## Crystals that contain vanadium compared by density, density of states near the Fermi level and formation energy

Values: density, density of states near the Fermi level and formation energy of 8 crystals that contain vanadium, obtained from r2SCAN calculations run in the unnamed plane-wave code. The column of mean atomic mass is taken from the formula alone.

| crystal | density (g/cm³) | mean atomic mass (u) | DOS within 0.2 eV of the Fermi level (states/eV per atom) | formation energy (eV/atom) |
|---|---|---|---|---|
| V3Al2MoN2 (P3m1) | 5.8 | 41.34 | 0.7 | -0.725 |
| ZrVN2 (Pmm2) | 6.7 | 42.55 | 0.4 | -1.277 |
| VWO5 (Amm2) | 6.0 | 44.97 | 0.2 | -2.339 |
| Nb2VCN2 (I4/mmm) | 7.4 | 46.13 | 0.5 | -0.971 |
| V8Pt (I4/mmm) | 8.3 | 66.96 | 1.0 | -0.233 |
| ZrHf2VN4 (P3m1) | 10.5 | 69.40 | 0.5 | -1.587 |
| VRh3 (P6_3/mmc) | 11.1 | 89.92 | 0.6 | -0.425 |
| TaVGe (I4/mmm) | 10.4 | 101.51 | 0.8 | -0.148 |

At the extremes of density of states near the Fermi level stand V8Pt with 1.0 states/eV per atom and VWO5 with 0.2 states/eV per atom. The density of states near the Fermi level mostly rises with the formation energy: a higher formation energy tends to come with a higher density of states near the Fermi level. The trend fails for ZrVN2 against ZrHf2VN4. With the higher formation energy (-1.277 eV/atom against -1.587 eV/atom), ZrVN2 has the lower density of states near the Fermi level (0.4 states/eV per atom against 0.5 states/eV per atom).